Table of minimum optical phonon frequency, formation energy, density and mean nearest-neighbour distance for crystals that contain barium

Using SevenNet and SevenNet-l3i5, we calculated the minimum optical phonon frequency, formation energy, density and mean nearest-neighbour distance of 10 crystals that contain barium, and the table that follows lists them for each crystal.

```
crystal     structure  min. optical phonon at Γ (cm⁻¹)  formation energy (eV/atom)  density (g/cm³)  mean nearest-neighbour distance (Å)
BaSr2Zr3O9      P-3m1                             −128                     −3.2035              5.4                               2.2664
Ba2ZrTiS6        Pmm2                              −86                     −1.7050              4.1                               2.6183
BaSrTbTaO6      F-43m                             −146                     −3.1334              7.1                               2.2299
BaZrAl2S6       I-42m                             −219                     −1.1722              3.9                               2.5175
Ba2TaAlO6      P4/mmm                               92                     −2.9370              7.2                               2.1543
BaHfAl2O6         R32                             −243                     −2.8481              7.0                               2.0092
BaSrBrN           R3m                               62                     −1.2949              4.8                               2.8644
BaSrTiO4         I4mm                              −82                     −2.9963              5.3                               2.1817
Ba2ZrSnO6       Fm-3m                               60                     −2.7345              6.4                               2.2771
Ba2SrZr3O9      P-3m1                              −99                     −3.2169              5.7                               2.2889
```

Of all the crystals here, Ba2TaAlO6 has the highest density (7.2 g/cm³), while BaZrAl2S6 has the lowest (3.9 g/cm³). Crystals with a higher density tend to have a smaller mean nearest-neighbour distance.

Not every pair follows the trend. Compare Ba2ZrSnO6 and BaSrTiO4: the density is 6.4 g/cm³ for Ba2ZrSnO6 and 5.3 g/cm³ for BaSrTiO4, while the mean nearest-neighbour distance is 2.2771 Å and 2.1817 Å, so here the mean nearest-neighbour distance is larger for the crystal whose density is higher. Likewise, the mean nearest-neighbour distance of BaSrBrN, 2.8644 Å, is larger than that of BaZrAl2S6, 2.5175 Å, even though the density of BaSrBrN is higher (4.8 g/cm³ versus 3.9 g/cm³). If we split the table into the 7 crystals that contain oxygen and the remaining ones, the mean density is 6.3 g/cm³ for the first group and 4.3 g/cm³ for the second. In the table of phonon frequencies, a negative entry is the usual way of writing an imaginary frequency, and whenever one appears it tells us that the structure is not stable in the form we gave it.